**The band gap, volume per atom and lattice parameter c of crystals of space group R3m that contain selenium**

Listed here are 8 crystals of space group R3m that contain selenium with their band gap, volume per atom and lattice parameter c, all calculated with PBEsol+D3 using GPAW.

```
crystal	band gap (eV)	volume per atom (Å³)	c (Å)
GaTlTeSe	0.00	28.7	24.095
BiSbTeSe2	0.22	27.8	28.022
InSe	0.28	27.8	24.294
InBiTeSe2	0.31	27.0	27.406
Ga2TeSe	0.24	26.5	24.021
In2SeS	0.49	26.3	23.855
BiAsTeSe2	0.29	25.6	27.510
GaInSe2	0.31	25.6	23.834
```

At 0.49 eV, the band gap of In2SeS is the largest in the table. The band gap of GaTlTeSe, at 0.00 eV, is the smallest. On the whole, a larger volume per atom goes with a smaller band gap. The tendency does not hold for InBiTeSe2 and BiAsTeSe2. Here the crystal with the larger volume per atom, InBiTeSe2 (27.0 Å³ against 25.6 Å³), has the larger band gap (0.31 eV against 0.29 eV). It should be borne in mind that calculations such as these do not establish whether the crystals can be made. Several exist only on paper.